For each of 12 crystals that contain iron, the table shows the maximum zone-centre phonon frequency without LO shift, mean nearest-neighbour distance and bulk modulus. These figures were computed with MEAM, using LAMMPS.

| crystal | max. phonon at Γ, no LO shift (cm⁻¹) | mean nearest-neighbour distance (Å) | bulk modulus (GPa) |
|---|---|---|---|
| Fe7Co (P2/m) | 296.35 | 2.464 | 183 |
| Mn2Fe2Ni (Fmm2) | 262.13 | 2.471 | 158 |
| MnFe4Ni11 (Cm) | 296.88 | 2.501 | 178 |
| MnFe2Co2Ni7 (P-4m2) | 299.62 | 2.504 | 188 |
| FeCo7Ni8 (Fmmm) | 304.14 | 2.489 | 205 |
| Mn2FeNi5 (Pmmm) | 306.36 | 2.515 | 172 |
| MnFe2Co2Ni7 (Amm2) | 301.28 | 2.500 | 190 |
| Cr2Fe2Ni (Fmm2) | 268.19 | 2.457 | 180 |
| FeCo2Ni2 (I4/mmm) | 418.14 | 2.489 | 219 |
| MnFe6 (C2/m) | 283.61 | 2.483 | 165 |
| FeCoNi6 (Pmm2) | 299.00 | 2.480 | 185 |
| MnFeCo2 (Imm2) | 320.25 | 2.429 | 192 |

- At one end of the maximum zone-centre phonon frequency without LO shift column stands FeCo2Ni2 with 418.14 cm⁻¹. At the other end stands Mn2Fe2Ni with 262.13 cm⁻¹.
- The maximum zone-centre phonon frequency without LO shift mostly follows the bulk modulus. A higher bulk modulus usually comes with a higher maximum zone-centre phonon frequency without LO shift.
- FeCoNi6 and Mn2FeNi5 go against this. Although FeCoNi6 has the higher bulk modulus of the two (185 GPa and 172 GPa), its maximum zone-centre phonon frequency without LO shift of 299.00 cm⁻¹ is lower than the 306.36 cm⁻¹ of Mn2FeNi5.
- Splitting the table helps here. The 7 crystals that contain cobalt have a mean maximum zone-centre phonon frequency without LO shift of 319.83 cm⁻¹, the others one of 283.43 cm⁻¹.